The table reports mean nearest-neighbour distance and density for 7 crystals that contain tin. These values were not measured but calculated, with PBEsol+SOC in VASP 6.6.1. The mean atomic mass is not a result of the calculations but follows directly from the chemical formula.

```json
[
  {"crystal": "Ge3Sn (P3m1)", "mean nearest-neighbour distance (Å)": 2.5210, "density (g/cm³)": 5.389, "mean atomic mass (u)": 84.1},
  {"crystal": "SnPb (I-4m2)", "mean nearest-neighbour distance (Å)": 3.1235, "density (g/cm³)": 9.250, "mean atomic mass (u)": 163.0},
  {"crystal": "MgAuSn (half-Heusler)", "mean nearest-neighbour distance (Å)": 2.7721, "density (g/cm³)": 8.607, "mean atomic mass (u)": 113.3},
  {"crystal": "PtSn (NiAs type)", "mean nearest-neighbour distance (Å)": 2.7284, "density (g/cm³)": 13.026, "mean atomic mass (u)": 156.9},
  {"crystal": "SiSn (P-6m2)", "mean nearest-neighbour distance (Å)": 2.4831, "density (g/cm³)": 4.505, "mean atomic mass (u)": 73.4},
  {"crystal": "Ge3Sn (P-3m1)", "mean nearest-neighbour distance (Å)": 2.5111, "density (g/cm³)": 5.386, "mean atomic mass (u)": 84.1},
  {"crystal": "Ni3Sn (P6_3/mmc)", "mean nearest-neighbour distance (Å)": 2.5330, "density (g/cm³)": 9.838, "mean atomic mass (u)": 73.7}
]
```

The largest mean nearest-neighbour distance in the table is found for SnPb (3.1235 Å), and the smallest mean nearest-neighbour distance for SiSn (2.4831 Å). A broad positive relation between mean atomic mass and mean nearest-neighbour distance is seen: the crystals with a higher mean atomic mass mostly show a larger mean nearest-neighbour distance. An exception to this tendency is provided by Ge3Sn (P-3m1) and Ni3Sn: Ge3Sn (P-3m1) has the higher mean atomic mass of the two (84.1 u against 73.7 u), yet its mean nearest-neighbour distance (2.5111 Å) is smaller than that of Ni3Sn (2.5330 Å).